# Crystals of space group P6_3mc: band gaps from calculation

We calculated the band gaps of 9 crystals of space group P6_3mc using LAK as implemented in VASP. The table below collects the values. The atomic positions and cells came from an earlier relaxation with PBE+D3(BJ). Unlike the other columns, the mean atomic mass required no calculation beyond the formula.

| crystal | band gap (eV) | mean atomic mass (u) |
|---|---|---|
| ZrS2 | 1.3 | 51.8 |
| WSeS | 1.0 | 98.3 |
| WTeSe | 0.9 | 130.1 |
| MoTeSe | 0.7 | 100.8 |
| HgPbTeSe | 0.6 | 153.6 |
| SnTeSe | 0.0 | 108.4 |
| TaSbC2 | 0.0 | 81.7 |
| ReSeS | 0.0 | 99.1 |
| TaPC2 | 0.0 | 59.0 |

No clear link between the band gap and the mean atomic mass emerged from these values.